**Computed minimum direct gap, volume per atom and effective electron mass for a set of crystals of space group Pm**

For 11 crystals of space group Pm, the minimum direct gap, volume per atom and effective electron mass were calculated with r2SCAN, using VASP. The table collects the results.

```
crystal      minimum direct gap (eV)  volume per atom (Å³)  electron mass (mₑ)
La2Lu2N3F3                       2.4                 15.77                0.78
MgCd3S4                          2.1                 24.72                0.20
HfSi7C8                          2.2                 10.99                0.43
Mg3Zn2CdTe6                      1.8                 32.22                0.15
MgHg3S4                          0.6                 25.21                0.09
Si4GeSnN8                        3.4                 11.65                0.45
La2In2N3F3                       1.8                 16.15                0.39
Hf3Ge3N8                         1.8                 14.31                0.30
Si3Ge3N8                         3.9                 11.35                0.36
SiGe3Sn2N8                       1.9                 13.32                0.24
MgZn3S4                          3.0                 20.30                0.22
```

Of all entries, La2Lu2N3F3 shows the largest effective electron mass and MgHg3S4 the smallest effective electron mass. There is a tendency for the effective electron mass to be smaller in crystals whose volume per atom is larger.

La2Lu2N3F3 and Si3Ge3N8 go against the tendency. With 15.77 Å³ against 11.35 Å³, the volume per atom of La2Lu2N3F3 is larger, while its effective electron mass, 0.78 mₑ, is larger than that of Si3Ge3N8, 0.36 mₑ. In the series MgZn3S4 0.22 mₑ, MgCd3S4 0.20 mₑ, MgHg3S4 0.09 mₑ, only one element changes, moving down its group, and each step lowers the effective electron mass.